### Mean nearest-neighbour distance and surface energy for a set of films that contain selenium

We report here the mean nearest-neighbour distance and surface energy of 15 films that contain selenium. Each value comes from a MACE-MPA-0+D3(BJ) calculation run in MACE.

| crystal | crystal structure | film | mean nearest-neighbour distance (Å) | surface energy (J/m²) |
|---|---|---|---|---|
| CdHgTeSe(11-20) | R3m | 9.1 Å | 2.686 | 0.296 |
| ZnHg2SeS2(11-20) | P3m1 | 8.3 Å | 2.448 | 0.306 |
| MgHgTeSe(11-20) | R3m | 13.5 Å | 2.660 | 0.330 |
| ZrHfSe4(100) | I-4m2 | 5.3 Å | 2.540 | 0.367 |
| Cd4Te2SeS(010) | Cm | 6.6 Å | 2.617 | 0.382 |
| Cd3Hg2SeS4(11-20) | R3m | 8.5 Å | 2.521 | 0.413 |
| Cd3Se2S(110) | Cmc2_1 | 8.5 Å | 2.564 | 0.427 |
| Zn2CdSe3(10-10) | P6_3mc | 10.6 Å | 2.469 | 0.430 |
| CdPbSeS(11-20) | R3m | 8.2 Å | 2.650 | 0.487 |
| MgCdSe2(11-20) | R3m | 8.5 Å | 2.555 | 0.533 |
| LiInSe2(010) | Pna2_1 | 12.8 Å | 2.515 | 0.561 |
| ZnSe2(110) | Pa-3 | 8.8 Å | 2.445 | 0.563 |
| Cu2GeSe3(010) | Cc | 17.9 Å | 2.373 | 0.645 |
| Bi2SeO2(101) | I4/mmm | 11.2 Å | 2.378 | 0.720 |
| Gd2SeO2(11-20) | P-3m1 | 3.9 Å | 2.307 | 1.328 |

- The surface energy and the mean nearest-neighbour distance tend to move in opposite directions: a higher surface energy usually comes with a smaller mean nearest-neighbour distance.
- Not every pair follows the rule. For CdPbSeS(11-20) the surface energy is 0.487 J/m² and for ZnHg2SeS2(11-20) it is 0.306 J/m², yet the mean nearest-neighbour distance of CdPbSeS(11-20) (2.650 Å) is larger than that of ZnHg2SeS2(11-20) (2.448 Å).
- The highest surface energy in the table belongs to Gd2SeO2(11-20), at 1.328 J/m², and the lowest to CdHgTeSe(11-20), at 0.296 J/m².
- If the table is split into the 4 crystals that contain mercury and the remainder, the mean surface energy is 0.336 J/m² in the first group and 0.586 J/m² in the second.